The table below covers 10 crystals of space group Pm. Its columns give the lattice parameter b and density of states near the Fermi level. None of these values was measured. They come from PBE+D3(BJ) calculations in the unnamed plane-wave code.

```
crystal	b (Å)	DOS within 0.2 eV of the Fermi level (states/eV per atom)
HfPtTe2Se2	3.8240	0.16
ZrTiTe2Se2	3.6830	0.32
ReMoS4	3.1130	0.46
NbWS4	3.2329	0.44
NbSnSe2S2	3.5942	0.40
TiSnSe3S	3.5817	0.27
NbInSe2S2	3.5698	0.26
ZrTiTeSe3	3.6236	0.29
TaSnSe2S2	3.5771	0.42
NbSeS	3.3664	0.79
```

Compare the density of states near the Fermi level with the lattice parameter b. On the whole, a higher density of states near the Fermi level comes with a smaller lattice parameter b. Take ZrTiTe2Se2 and NbInSe2S2. The density of states near the Fermi level of ZrTiTe2Se2 is higher, 0.32 states/eV per atom against 0.26 states/eV per atom. But its lattice parameter b is larger, 3.6830 Å against 3.5698 Å. The 7 crystals that contain sulfur have a mean density of states near the Fermi level of 0.43 states/eV per atom. For the others the mean is 0.26 states/eV per atom. Of all crystals here, NbSeS has the highest density of states near the Fermi level: 0.79 states/eV per atom. HfPtTe2Se2 has the lowest density of states near the Fermi level: 0.16 states/eV per atom.